Computed volume per atom and longitudinal speed of sound for crystals that contain oxygen

The following table holds volume per atom and longitudinal speed of sound of 19 crystals that contain oxygen, as computed with MACE-MPA-0 in MACE.

```
crystal,structure,volume per atom (Å³),longitudinal speed of sound (km/s)
ScAlGa2O6,P1,11.17,6.9
Ba2HfNbO6,P4/mmm,14.63,6.0
HfIn2GeO7,Cm,14.62,5.2
CrFeO3,R3c,10.46,6.9
HfSnO3,R3m,14.90,5.1
MgAlGa3CdO8,R3m,11.08,6.8
HfSiSn2O8,C2/m,11.33,6.9
Mg4TiSnO8,F-43m,11.25,7.6
MgZnRh4O8,F-43m,11.59,5.8
Mg6SnO7,R-3m,10.55,7.2
AlGaB2O6,R-3,8.60,9.1
Sc3InO6,R3,12.31,7.5
KCuO,P4/mmm,20.57,4.2
HgO,zinc blende,18.73,3.0
Mg3CuO4,Pm-3m,9.59,8.2
Ca4Se3O,Pm-3m,23.91,5.3
BaAl2PbO6,P4/mmm,11.84,5.3
TaCrO4,Cmmm,11.27,6.8
Ba2ZrRuO6,C2/m,14.67,5.7
```

The longitudinal speed of sound spans from 3.0 km/s for HgO to 9.1 km/s for AlGaB2O6. The volume per atom and the longitudinal speed of sound tend to move in opposite directions: a larger volume per atom usually comes with a lower longitudinal speed of sound. Not every pair follows the pattern. For Sc3InO6 and MgAlGa3CdO8, the volumes per atom are 12.31 Å³ and 11.08 Å³, so Sc3InO6 has the larger volume per atom, yet the longitudinal speeds of sound are 7.5 km/s and 6.8 km/s, and the longitudinal speed of sound of Sc3InO6 is the higher one. One more counterexample comes from Mg4TiSnO8 and CrFeO3. For volume per atom, we get 11.25 Å³ for Mg4TiSnO8 and 10.46 Å³ for CrFeO3. For longitudinal speed of sound, we get 7.6 km/s for Mg4TiSnO8 and 6.9 km/s for CrFeO3. So Mg4TiSnO8 has the larger volume per atom but the higher longitudinal speed of sound.